The following values of electron mean free path at 300 K, basal-plane Drude plasma energy and density of states near the Fermi level were obtained by calculation for 8 crystals that contain platinum. All calculations used r2SCAN as implemented in the unnamed code.

| crystal | structure | electron mean free path at 300 K (nm) | basal-plane Drude plasma energy (eV) | DOS within 0.2 eV of the Fermi level (states/eV per atom) |
|---|---|---|---|---|
| Pt2Rh | I4/mmm | 3.79 | 8.140 | 1.85 |
| PtRh | P4/nmm | 6.28 | 7.825 | 1.57 |
| Pt2Si | I4/mmm | 35.91 | 6.167 | 0.23 |
| Ni2Pt2SiGe | P4mm | 28.20 | 3.806 | 0.12 |
| Al3Pt2 | P-3m1 | 30.50 | 6.065 | 0.16 |
| NbPtRh2 | P4/mmm | 8.10 | 4.937 | 0.65 |
| SrGa3Pt | I4mm | 7.56 | 5.968 | 0.38 |
| PtSb | NiAs type | 6.58 | 6.524 | 0.43 |

The density of states near the Fermi level ranges from 0.12 states/eV per atom for Ni2Pt2SiGe to 1.85 states/eV per atom for Pt2Rh. As a tendency, the crystals whose electron mean free path at 300 K is longer show a lower density of states near the Fermi level. One departure from this concerns Pt2Si and Ni2Pt2SiGe. Although the electron mean free path at 300 K of Pt2Si is longer, at 35.91 nm against 28.20 nm, its density of states near the Fermi level is higher, at 0.23 states/eV per atom against 0.12 states/eV per atom. Of the crystals listed, 3 contain rhodium. Their mean density of states near the Fermi level is 1.36 states/eV per atom, while that of the others is 0.26 states/eV per atom.